Debye temperature and elastic constant C33 across crystals that contain oxygen

We calculate the Debye temperature and elastic constant C33 of 10 crystals that contain oxygen with PBEsol in SIESTA 5.4.2 and collect the values in the table below. The mean atomic mass is not a result of the calculations but follows from the formula.

| crystal | structure | elastic Debye temperature (K) | C33 (GPa) | mean atomic mass (u) |
|---|---|---|---|---|
| LiAlO2 | R-3m | 934.60 | 246.3 | 16.5 |
| NaAlO2 | R-3m | 818.60 | 252.4 | 20.5 |
| TiO2 | I4_1/amd | 576.76 | 197.8 | 26.6 |
| SrTiO3 | P4/mbm | 703.04 | 349.6 | 36.7 |
| Ca6SiGeO2 | P4/mmm | 507.18 | 137.7 | 37.3 |
| Sr2SiO4 | I4/mmm | 586.02 | 256.4 | 38.2 |
| Zr2NbO6 | P-3m1 | 589.50 | 333.3 | 41.3 |
| PbAs2O6 | P-31m | 416.03 | 139.9 | 50.3 |
| CaHfSO2 | P4/mmm | 466.03 | 199.7 | 56.5 |
| SiGePb6O2 | P4/mmm | 165.89 | 109.2 | 137.6 |

In most pairs of crystals, the one with the higher elastic constant C33 also has the higher Debye temperature. Compare Zr2NbO6 with LiAlO2: Zr2NbO6 has the higher elastic constant C33 (333.3 GPa versus 246.3 GPa) but the lower Debye temperature (589.50 K versus 934.60 K).